## Crystals that contain iron: density of states near the Fermi level, net spin moment per atom and formation energy

This entry gives density of states near the Fermi level, net spin moment per atom and formation energy for 15 crystals that contain iron. The values come from PBEsol calculations in SIESTA 5.4.2.

| crystal | structure | DOS within 0.2 eV of the Fermi level (states/eV per atom) | net moment per atom (μB) | formation energy (eV/atom) |
|---|---|---|---|---|
| Sr2NbFeO6 | P4/mmm | 0.273 | 0.34 | -2.8265 |
| TiFeO3 | R3c | 0.492 | 0.80 | -2.3377 |
| FeNiF4 | Cmmm | 0.668 | 1.00 | -1.8284 |
| FeRuO3 | R3c | 0.539 | 0.74 | -1.1409 |
| Sr2FeMoSe6 | Fm-3m | 0.876 | 0.47 | -0.7706 |
| Fe3NiB2 | Fmm2 | 0.668 | 1.01 | -0.3728 |
| FeNi3B4 | Cm | 0.382 | 0.06 | -0.3620 |
| Mn2FePd4Pt | Pmm2 | 0.769 | 1.55 | -0.1794 |
| FeCoPt | I4mm | 1.055 | 1.59 | -0.0609 |
| Fe3Co2Pt | P-3m1 | 1.054 | 2.07 | -0.0212 |
| MnFeCo3Ni3 | R-3m | 1.172 | 1.42 | -0.0147 |
| FeCoNiPd | Pmmm | 0.755 | 1.39 | -0.0028 |
| Mn2Fe2Ni3Pd | P4mm | 0.748 | 1.87 | 0.0083 |
| MnFe2Co | Pmmm | 0.919 | 2.00 | 0.0408 |
| CaScFe4 | F-43m | 0.905 | 0.96 | 0.0583 |

Net spin moment per atom ranges from 0.06 μB for FeNi3B4 to 2.07 μB for Fe3Co2Pt. A higher density of states near the Fermi level mostly goes with a larger net spin moment per atom in this table. Sr2FeMoSe6 goes against this: its density of states near the Fermi level is higher than that of Fe3NiB2 (0.876 states/eV per atom against 0.668 states/eV per atom), yet its net spin moment per atom is smaller (0.47 μB against 1.01 μB).